Films with (001) faces and their band gap and ionisation energy

In this section we compare 9 films with (001) faces. With PBE0@PBE in GPAW 26.7.0, we calculate their band gap and ionisation energy, which the table lists. The crystal structures come from an earlier relaxation with PBE.

```
crystal      crystal structure    film  band gap (eV)  ionisation energy (eV)
PbSe(001)            rock salt  18.6 Å           1.83                    5.14
RuTe2(001)                Pa-3   9.7 Å           1.73                    5.69
SnF2(001)             P4_12_12   6.4 Å           4.62                    6.74
ZrHfO4(001)             P2_1/c  10.8 Å           6.08                    8.12
HfSnO4(001)             P2_1/c  10.8 Å           4.67                    8.39
NbInO4(001)               P2/c  10.4 Å           5.06                    8.39
ZnP2O6(001)               C2/c   7.1 Å           4.63                    8.59
ZrO2(001)               P2_1/c   5.3 Å           6.58                    8.66
MgF2(001)               rutile  10.8 Å           8.95                   10.14
```

At 10.14 eV, the ionisation energy of MgF2(001) is the highest ionisation energy in the table. The lowest ionisation energy belongs to PbSe(001), with 5.14 eV. As a rule, the table shows a larger band gap for crystals whose ionisation energy is higher. The trend breaks for ZnP2O6(001) and ZrHfO4(001). Although the ionisation energy of ZnP2O6(001) is higher (8.59 eV, compared with 8.12 eV for ZrHfO4(001)), the band gap of ZnP2O6(001) is smaller (4.63 eV, compared with 6.08 eV). The mean ionisation energy is 8.43 eV for the 5 crystals that contain oxygen, compared with 6.93 eV for the rest of the table.